## Crystals that contain oxygen: degree of spin polarisation near the Fermi level, density of states near the Fermi level and net spin moment per atom

We ran r2SCAN in VASP on 6 crystals that contain oxygen. What came out is the degree of spin polarisation near the Fermi level, density of states near the Fermi level and net spin moment per atom you see in the table. The mean atomic mass is here for reference. It's fixed by the formula, not computed.

<table>
<tr><th>crystal</th><th>degree of spin polarisation (%)</th><th>DOS within 0.2 eV of the Fermi level (states/eV per atom)</th><th>net moment per atom (μB)</th><th>mean atomic mass (u)</th></tr>
<tr><td>Sc2TiInO6 (R3)</td><td>100.0</td><td>0.353</td><td>0.10</td><td>35</td></tr>
<tr><td>Sr2RuSnO6 (Fm-3m)</td><td>99.1</td><td>0.427</td><td>0.20</td><td>49</td></tr>
<tr><td>Sr2OsGeO6 (Fm-3m)</td><td>98.1</td><td>0.339</td><td>0.20</td><td>53</td></tr>
<tr><td>BaRu2PbO6 (I-42m)</td><td>75.7</td><td>0.274</td><td>0.41</td><td>64</td></tr>
<tr><td>NiO (zinc blende)</td><td>100.0</td><td>0.734</td><td>1.00</td><td>37</td></tr>
<tr><td>NiO (CsCl type)</td><td>100.0</td><td>1.018</td><td>1.00</td><td>37</td></tr>
</table>

The density of states near the Fermi level runs from 0.274 states/eV per atom for BaRu2PbO6 up to 1.018 states/eV per atom for NiO (CsCl type). Put the density of states near the Fermi level next to the degree of spin polarisation near the Fermi level. Mostly, when one goes up, so does the other. Here's an exception. The density of states near the Fermi level of Sr2RuSnO6, 0.427 states/eV per atom, is higher than the 0.353 states/eV per atom of Sc2TiInO6. Even so, the degree of spin polarisation near the Fermi level of Sr2RuSnO6 is lower: 99.1 %, where Sc2TiInO6 has 100.0 %. A caveat. Not all of these crystals may be makeable. This kind of calculation does not say. Some are known only on paper.